## Computed values for crystals of space group P-3m1: elastic constant C44 and elastic constant C12

This table lists the elastic constant C44 and elastic constant C12 of 16 crystals of space group P-3m1. All values were calculated with vdW-DF-C09 in SIESTA.

| crystal | C44 (GPa) | C12 (GPa) |
|---|---|---|
| CdH2O2 | 25 | 67.26 |
| NiH2O2 | 52 | 84.46 |
| ZrSnSe4 | 14 | 28.69 |
| CdAg2S2 | 39 | 97.26 |
| La2O3 | 75 | 130.67 |
| NiRuBi2 | 66 | 90.73 |
| NbSn3S8 | 15 | 40.95 |
| NiAuBi2 | 38 | 80.03 |
| HfSeS | 16 | 25.51 |
| Ag2PbS2 | 33 | 63.71 |
| PtSeS | 43 | 66.57 |
| In2O3 | 70 | 165.36 |
| ZnNiBi2 | 40 | 64.00 |
| Sc2Zn2S5 | 23 | 43.82 |
| Mg3P2 | 35 | 54.64 |
| ZrSnTe4 | 6 | 20.69 |

The elastic constant C12 and the elastic constant C44 tend to rise together in this table. A crystal with a higher elastic constant C12 will most often have a higher elastic constant C44. A few may break the pattern. Not every pair follows the trend. For CdH2O2 the elastic constant C12 is 67.26 GPa and the elastic constant C44 is 25 GPa. For ZnNiBi2 they are 64.00 GPa and 40 GPa. So CdH2O2 has the higher elastic constant C12, but its elastic constant C44 is lower. For La2O3 the elastic constant C44 is 75 GPa. No crystal in the table goes above that. For ZrSnTe4 it is 6 GPa, and none goes below.